Listed below are the minimum direct gaps of 7 crystals that contain tin, as calculated in Elk 10.4.9 with LDA. The calculations were performed on crystal structures that had first been relaxed with r2SCAN+rVV10. Whereas the other quantities were calculated, the mean atomic mass is fixed by the chemical formula.

```
crystal      structure  mean atomic mass (u)  minimum direct gap (eV)
GeSnO2          P4/nmm                  55.8                     1.92
Ge2Sn2Te3Se         Pm                 105.6                     0.47
SnS2         CdI2 type                  60.9                     1.69
SnS               Cmcm                  75.4                     0.57
ZnSnO2            P4mm                  54.0                     1.86
SnO             Pmn2_1                  67.4                     2.05
SnO           wurtzite                  67.4                     1.38
```

As a general tendency, rather than a rule, the crystals with a larger minimum direct gap are those with a lower mean atomic mass. Compared with ZnSnO2, SnO (Pmn2_1) has the larger minimum direct gap (2.05 eV against 1.86 eV) and nevertheless the higher mean atomic mass (67.4 u against 54.0 u), contrary to the tendency. Averaged over the 4 crystals that contain oxygen, the minimum direct gap is 1.80 eV. For the others, the mean is 0.91 eV.